The density and mean nearest-neighbour distance of selected crystals that contain oxygen, as calculated

What follows is a table of density and mean nearest-neighbour distance for 8 crystals that contain oxygen, computed with UPET at the PET-MAD-S 1.6 level.

| crystal | density (g/cm³) | mean nearest-neighbour distance (Å) |
|---|---|---|
| SnPbO3 (I4/mcm) | 9.19 | 2.18 |
| Ni3Sn2O2 (R-3m) | 7.30 | 2.10 |
| SbO2 (C2/c) | 6.61 | 2.00 |
| V2Tl4O7 (P-3m1) | 7.18 | 1.99 |
| ZrTiO4 (P2_1/m) | 5.15 | 1.97 |
| HfCu2WO6 (R-3) | 8.75 | 1.96 |
| SnSiO4 (P-42_1m) | 5.94 | 1.83 |
| NaVO3 (C2/c) | 2.93 | 1.81 |

Of all entries, SnPbO3 has the highest density, at 9.19 g/cm³, while NaVO3 has the lowest density, at 2.93 g/cm³. Looking at the density and the mean nearest-neighbour distance side by side, the two tend to increase together: a higher density mostly comes with a larger mean nearest-neighbour distance. One departure from this trend is HfCu2WO6: its density of 8.75 g/cm³ is higher than that of SbO2 (6.61 g/cm³), yet its mean nearest-neighbour distance, 1.96 Å, is smaller than the 2.00 Å of SbO2.